# A worked example: Young's modulus and elastic constant C12 in crystals of space group R3m

We calculated the Young's modulus and elastic constant C12 of 15 crystals of space group R3m with PET-OMat-S, running the calculations in UPET. The table gathers the results. The mean atomic mass is listed for convenience. It is taken from the formula, not from the calculations.

| crystal | mean atomic mass (u) | Young's modulus (GPa) | C12 (GPa) |
|---|---|---|---|
| Al5NiRu | 42 | 102.67 | 72.93 |
| Ta2CoNiSi2 | 89 | 238.20 | 133.36 |
| MgSnTeC | 71 | 64.01 | 32.34 |
| Si7GeC8 | 23 | 411.43 | 98.54 |
| CuAuI2 | 129 | 27.51 | 25.81 |
| AlGa2BSb4 | 83 | 76.08 | 31.96 |
| ScGe3B3 | 42 | 57.25 | 79.08 |
| AlCoPt2 | 119 | 195.63 | 141.90 |
| Y4GaN5 | 50 | 86.57 | 88.17 |
| Co2PdRuSi8 | 46 | 116.79 | 105.27 |
| Mg6CdTe4Se3 | 72 | 35.47 | 28.36 |
| BeHgS2 | 68 | 73.11 | 38.13 |
| Si3Ge5Sn2 | 68 | 91.15 | 30.89 |
| HfTi3CN3 | 47 | 397.30 | 147.38 |
| ZnAl3C3 | 26 | 187.68 | 127.02 |

A crystal with a higher elastic constant C12 will, more often than not, also have a higher Young's modulus. The trend breaks for ScGe3B3 and Si3Ge5Sn2: ScGe3B3 has a higher elastic constant C12 (79.08 GPa, against 30.89 GPa for Si3Ge5Sn2), but the Young's modulus of ScGe3B3 is lower, at 57.25 GPa against 91.15 GPa. Scanning the Young's modulus column, you will find the largest value for Si7GeC8, at 411.43 GPa, and the smallest for CuAuI2, at 27.51 GPa. Averaged over the 4 crystals that contain carbon, the Young's modulus is 265.11 GPa, compared with 100.04 GPa for the remaining crystals.